The table below lists the maximum atomic spin moment, substitution energy, distance to the site's neighbours and maximum gap near the Fermi level of 6 selenium-doped crystals, all calculated with HSE06 in the unnamed code.

| crystal | crystal structure | defect | max. spin moment of an atom (μB) | substitution energy (eV) | mean distance to neighbours (Å) | max. gap near the Fermi level (eV) |
|---|---|---|---|---|---|---|
| AlCuO2 | P6_3/mmc | Se-doped, cell of 32 atoms | 0.354 | 11.019 | 2.1032 | 1.1 |
| CN | Pnnm | Se-doped, cell of 64 atoms | 0.341 | 9.502 | 1.9124 | 2.4 |
| BeSiN2 | Pna2_1 | Se-doped, cell of 64 atoms | 0.106 | 7.235 | 2.1486 | 3.5 |
| ZnGa2O4 | spinel | Se-doped, cell of 28 atoms | 0.368 | 6.952 | 2.1766 | 2.0 |
| Zn2PN3 | Cmc2_1 | Se-doped, cell of 36 atoms | 0.122 | 4.043 | 2.3199 | 1.5 |
| Y2C3N6 | C2/m | Se-doped, cell of 33 atoms | 0.122 | 3.845 | 1.8010 | 1.8 |

For these crystals, the maximum gap near the Fermi level and the distance to the site's neighbours seem to vary independently of each other. The distance to the site's neighbours is largest for Se-doped Zn2PN3, at 2.3199 Å, and smallest for Se-doped Y2C3N6, at 1.8010 Å. Each defect is neutral, and its energy is calculated for atoms exchanged with the pure elements.